**Comparison of minimum direct gaps across crystals that contain zinc**

For 8 crystals that contain zinc, we calculated the minimum direct gaps with r2SCAN in VASP, and the results are collected below. For the structures, we used geometries relaxed with PBE. The mean atomic mass depends only on the formula, so it is not an outcome of the calculations.

\begin{tabular}{lrrr}
\hline
crystal & structure & mean atomic mass (u) & minimum direct gap (eV) \\
\hline
Mg4ZnS5 & C2/m & 32.29 & 2.7 \\
MgZnO2 & Pmc2\_1 & 30.42 & 2.5 \\
MgZn2O3 & Cm & 33.84 & 1.9 \\
ScZn2CuSe4 & I-42m & 69.39 & 1.7 \\
ZnCd2S3 & I-4m2 & 64.40 & 1.7 \\
Zn2SnO4 & Pbam & 44.78 & 1.7 \\
MgZnHgTe3 & P3m1 & 112.18 & 0.8 \\
Zn5Hg3Te8 & P3m1 & 121.84 & 0.4 \\
\hline
\end{tabular}

In this set, Zn5Hg3Te8 has the smallest minimum direct gap, at 0.4 eV, and Mg4ZnS5 the largest minimum direct gap, at 2.7 eV. The minimum direct gap and the mean atomic mass run roughly against each other in this table, in that a larger minimum direct gap usually comes with a lower mean atomic mass. Comparing Mg4ZnS5 and MgZnO2 shows an exception. The minimum direct gap is larger for Mg4ZnS5 (2.7 eV) than for MgZnO2 (2.5 eV). The mean atomic mass, however, is higher for Mg4ZnS5 (32.29 u) than for MgZnO2 (30.42 u).